To get a feel for how such data can be read, we start from a table of 13 crystals that contain tungsten. Their mean nearest-neighbour distance and density of states near the Fermi level were calculated with AM05 in VASP 6.6.1. The values of mean atomic mass are not outcomes of the calculations but follow from the formula of each crystal.

```
crystal           mean atomic mass (u)  mean nearest-neighbour distance (Å)  DOS within 0.2 eV of the Fermi level (states/eV per atom)
Ta3NbWMo3 (Cmm2)                 138.4                                 2.74                                                       0.66
WMo (Cmmm)                       139.9                                 2.72                                                       0.52
Nb3W5 (R32)                      149.7                                 2.62                                                       0.77
Co2WMo (Cmmm)                     99.4                                 2.60                                                       0.61
TaNb2WP4 (Amm2)                   84.3                                 2.48                                                       0.32
TaRe2WP4 (Amm2)                  107.6                                 2.43                                                       0.49
WS3 (ReO3 type)                   70.0                                 2.32                                                       0.62
ZrWN2 (P4/mmm)                    75.8                                 2.21                                                       0.51
Nb4WC2N3 (P-6m2)                  62.2                                 2.20                                                       0.34
W2MoN3 (P-6m2)                    84.3                                 2.16                                                       0.51
HfW2N3 (P-3m1)                    98.0                                 2.15                                                       0.40
WMoN2 (P4/mmm)                    77.0                                 2.14                                                       0.66
AlWN2 (Imm2)                      59.7                                 2.12                                                       0.32
```

The mean nearest-neighbour distance and the mean atomic mass generally go up together here: where the mean nearest-neighbour distance is larger, the mean atomic mass is usually higher too. An exception can be found in WS3 and HfW2N3. With 2.32 Å, WS3 has a larger mean nearest-neighbour distance than HfW2N3 with 2.15 Å, yet its mean atomic mass (70.0 u) is lower than the mean atomic mass of HfW2N3 (98.0 u). Another case worth looking at is Nb4WC2N3, whose mean nearest-neighbour distance of 2.20 Å is larger than the 2.14 Å of WMoN2, while its mean atomic mass of 62.2 u is nevertheless lower than the 77.0 u we find for WMoN2. Two crystals can be alike in one property and quite different in another. Nb3W5 and Co2WMo have nearly the same mean nearest-neighbour distance, 2.62 Å and 2.60 Å, but their mean atomic mass differs clearly, at 149.7 u and 99.4 u.